We have now calculated the volume per atom and density for 13 crystals of space group Pm-3m, using PBE in the unnamed code, and the results are collected in the table. The mean atomic mass needs no calculation, since the formula fixes it. Calculated with PBE, volumes are usually a little above measured values and densities a little below.

| crystal | mean atomic mass (u) | volume per atom (Å³) | density (g/cm³) |
|---|---|---|---|
| Si | 28.1 | 16 | 2.9 |
| P | 31.0 | 15 | 3.5 |
| Cs2Ge3 | 96.7 | 44 | 3.6 |
| B5Br3 | 36.7 | 13 | 4.5 |
| MgTeF6 | 33.2 | 12 | 4.7 |
| Zn3PbN | 83.5 | 29 | 4.8 |
| Cd3Cl3O | 65.7 | 22 | 5.0 |
| Sn3Se2 | 102.8 | 34 | 5.0 |
| Ga | 69.7 | 20 | 5.7 |
| Mn3SiN | 41.4 | 10 | 6.7 |
| Yb | 173.1 | 39 | 7.4 |
| Mn | 54.9 | 12 | 7.6 |
| Cd3HgO4 | 75.2 | 14 | 9.0 |

At the top end of the volume per atom column is Cs2Ge3 (44 Å³), and at the bottom end is Mn3SiN (10 Å³). Where the volume per atom is larger, the mean atomic mass is usually higher too. A case that breaks the pattern is Si next to Mn. Its volume per atom is larger, 16 Å³ compared with 12 Å³, and still its mean atomic mass is lower, 28.1 u compared with 54.9 u. The same happens with P and Mn3SiN. At 15 Å³, P has the larger volume per atom (10 Å³ for Mn3SiN), and still its mean atomic mass of 31.0 u is lower than the 41.4 u found for Mn3SiN.